Crystals of 5 elements: band gaps

Here we turn to 16 crystals of 5 elements. Their band gaps, as calculated with r2SCAN0 in VASP 6.6.1, are listed in the table that follows. All crystal structures had first been relaxed with PBE, and the calculations were then carried out on those structures. We should add that the mean atomic mass does not come from the calculations, since it is fixed by the chemical formula alone.

```
crystal         structure  mean atomic mass (u)  band gap (eV)
LuScAlBiO6             R3                 55.19           4.71
Li3ScMo2As2O14        P-1                 28.70           5.45
Cu2AgTeS3Cl            Cm                 61.77           2.68
Ti2PdPtSiGe          Pmm2                 82.99           1.94
BaMgBO3F              P-6                 34.21           6.86
Zn4Si2GeSnN8           P1                 38.82           4.11
SiGe3C2S2O2            P1                 36.61           3.78
Si3GeC2S2O2            P1                 27.70           4.34
SrZrHfSnO6            R3m                 57.20           5.42
LaScAlBiO6             R3                 51.58           4.69
Cs2AgAuI3Cl3         Amm2                105.77           1.87
Li3GaMo2As2O14        P-1                 29.83           5.42
BaSrTiSnO6           Pmmm                 48.75           5.02
YScAlInN4            P2/m                 41.46           3.69
Cs2AgAuI3Cl3         Fmm2                105.77           2.33
Li3InMo2As2O14        P-1                 31.88           5.42
```

In most cases, a crystal with a larger band gap has a lower mean atomic mass, though this should be read as a tendency rather than a strict rule. The tendency does not hold for SrZrHfSnO6 and SiGe3C2S2O2. With a larger band gap (5.42 eV against 3.78 eV), SrZrHfSnO6 still has a higher mean atomic mass (57.20 u against 36.61 u). If we separate out the 3 crystals that contain silver, their mean band gap comes to 2.29 eV, compared with 4.68 eV for the others. In the table, BaMgBO3F has the largest band gap and Cs2AgAuI3Cl3 (Amm2) the smallest, with values of 6.86 eV and 1.87 eV respectively.

We should keep in mind that such calculations say nothing about whether every one of these crystals can be made. Some of them are known only on paper.